**Worked example: lattice parameter a, shear modulus and lattice parameter b of crystals of space group P2/m**

This exercise uses 13 crystals of space group P2/m. Their lattice parameter a, shear modulus and lattice parameter b come from calculations with r2SCAN in VASP.

```
crystal    a (Å)  shear modulus (GPa)  b (Å)
Sc2AlGaN4  5.253               139.22  3.079
YAl2InN4   5.358               126.52  3.148
Sc2AlInN4  5.381               133.55  3.169
YSc2AlN4   5.543               136.82  3.198
PtSnO4     4.627                91.73  3.206
LaSc2AlN4  5.775                94.54  3.209
YGa2InN4   5.465                76.45  3.243
Y2ScAlN4   5.657               115.63  3.259
Y2ScGaN4   5.725                99.92  3.273
YSc2InN4   5.666               128.53  3.297
Y2ScInN4   5.787               112.51  3.366
PtSnS4     5.444                33.68  3.744
BaSrPb4    5.376                16.97  4.895
```

Sort the crystals by lattice parameter b. The shear modulus then mostly falls. So a larger lattice parameter b tends to mean a lower shear modulus. The trend fails for YSc2InN4 and PtSnO4. Their lattice parameter b values are 3.297 Å and 3.206 Å. Their shear modulus values are 128.53 GPa and 91.73 GPa. The shear modulus of YSc2InN4 is higher, although its lattice parameter b is larger. Compare Y2ScInN4 and YGa2InN4 as well. The lattice parameter b is 3.366 Å for Y2ScInN4 and 3.243 Å for YGa2InN4. The larger lattice parameter b thus belongs to Y2ScInN4. Even so, the shear modulus of Y2ScInN4 (112.51 GPa) is higher than that of YGa2InN4 (76.45 GPa).